Crystals of space group P4/mmm with their computed shear modulus and elastic constant C33

Here you will find 8 crystals of space group P4/mmm with their shear modulus and elastic constant C33, each value calculated using PET-OMAD-S as implemented in UPET.

```
crystal,shear modulus (GPa),C33 (GPa)
Cs2SrSnCl6,10,54.49
Sn2Pb2TeSe3,22,128.02
BaSrZr2O6,89,314.18
Ta2Al5Cu,79,227.58
ZnNiAu2,50,188.36
LiBi,15,52.97
CuRe,62,321.32
Cs2SnPbCl6,10,57.92
```

A mean shear modulus of 14 GPa is found for the 3 crystals that contain tin, against 59 GPa for the remaining ones. The elastic constant C33 mostly follows the shear modulus. Crystals whose shear modulus is higher generally show a higher elastic constant C33. A case that breaks the pattern is LiBi. Its shear modulus of 15 GPa is higher than the 10 GPa of Cs2SnPbCl6, and yet its elastic constant C33, at 52.97 GPa, is lower than the 57.92 GPa of Cs2SnPbCl6.